## Computed lattice parameter a, formation energy and density of states near the Fermi level for crystals of space group Pmn2_1 that contain ruthenium

This table holds lattice parameter a, formation energy and density of states near the Fermi level for 8 crystals of space group Pmn2_1 that contain ruthenium, all calculated in VASP at the PBEsol level.

| crystal | a (Å) | formation energy (eV/atom) | DOS within 0.2 eV of the Fermi level (states/eV per atom) |
|---|---|---|---|
| PtRu | 2.72 | 0.041 | 1.19 |
| Ru2SiGe | 2.97 | -0.422 | 0.70 |
| IrRuSiGe | 3.01 | -0.500 | 0.31 |
| RuWP2 | 3.04 | -0.471 | 0.60 |
| Ru2AsP | 3.20 | -0.442 | 0.58 |
| AuRuGe2 | 3.67 | -0.113 | 0.33 |
| ZrRuSi2 | 3.90 | -0.754 | 0.51 |
| AlCuRu2 | 4.32 | -0.087 | 0.93 |

- The largest lattice parameter a in the table belongs to AlCuRu2 (4.32 Å), the smallest to PtRu (2.72 Å).
- The table gives no clear connection between lattice parameter a and density of states near the Fermi level.
- Ru2SiGe and IrRuSiGe have nearly the same lattice parameter a (2.97 Å, 3.01 Å) but clearly different density of states near the Fermi level (0.70 states/eV per atom, 0.31 states/eV per atom).